Listed below are 6 films that contain caesium with their band gap, ionisation energy and electron affinity, calculated in CP2K 2026.2 at the optB88-vdW level. Before these calculations, all structures had been relaxed with PBEsol.

| crystal | crystal structure | film | band gap (eV) | ionisation energy (eV) | electron affinity (eV) |
|---|---|---|---|---|---|
| CsCl(001) | – | 14 Å, Cs at the surface | 4.632 | 5.91 | 1.28 |
| CsRbCl2(001) | – | 14 Å, Rb at the surface | 4.533 | 6.16 | 1.62 |
| CsTlCl2(001) | – | 14 Å, Tl at the surface | 3.410 | 6.30 | 2.89 |
| Cs2HfCl6(111) | Fm-3m | 11.9 Å | 4.322 | 7.04 | 2.72 |
| CsAgCl2(001) | – | 14 Å, Ag at the surface | 2.109 | 7.25 | 5.14 |
| CsScF4(100) | I-4m2 | 4.1 Å | 5.979 | 7.99 | 2.01 |

Ordering the crystals by electron affinity shows that the band gap is generally smaller where the electron affinity is larger. Compared with CsCl(001), CsScF4(100) has a larger electron affinity (2.01 eV against 1.28 eV) but a band gap that is larger (5.979 eV against 4.632 eV). This pair runs against the tendency.